### Calculated volume per atom, band gap and formation energy of crystals that contain tellurium

For 16 crystals that contain tellurium we compute the volume per atom, band gap and formation energy with r2SCAN+rVV10, using VASP, and collect the results in the table below.

```
crystal,volume per atom (Å³),band gap (eV),formation energy (eV/atom)
Ge4Te3Se (Pm),26.4,0.32,-0.068
PbTe (zinc blende),47.4,0.64,-0.190
CdMoTeO6 (P-42_1m),13.8,3.45,-1.729
Cr2TeI2O (Pmm2),25.5,0.00,-0.745
Nb2Te2SeS (P3m1),23.9,0.00,-0.791
PtTeSe (P-3m1),23.1,0.00,-0.406
Sn4TeS7 (R3m),23.7,0.30,-0.203
Nb2TeS3 (P3m1),21.3,0.00,-1.067
GeTe (R3m),27.2,0.53,-0.047
CdPbTe2 (P-6m2),41.4,0.00,-0.233
ZrMoTe4 (P-6m2),28.4,0.00,-0.562
Pb4Te2SeS (Pm),31.2,0.78,-0.573
Pb4Bi2Te2S5 (R-3m),28.5,0.65,-0.580
Mo4Te5SeS2 (Cm),23.2,0.50,-0.506
W2Te3S (Cm),24.5,0.96,-0.277
W4TeSe3S4 (Pm),20.1,1.03,-0.716
```

PbTe and Pb4Bi2Te2S5 have nearly the same band gap, 0.64 eV and 0.65 eV, yet their volume per atom differs clearly: 47.4 Å³ against 28.5 Å³. The volume per atom does not follow the band gap in any evident way here. A mean band gap of 1.32 eV characterizes the 3 crystals that contain molybdenum, compared with 0.40 eV for the others.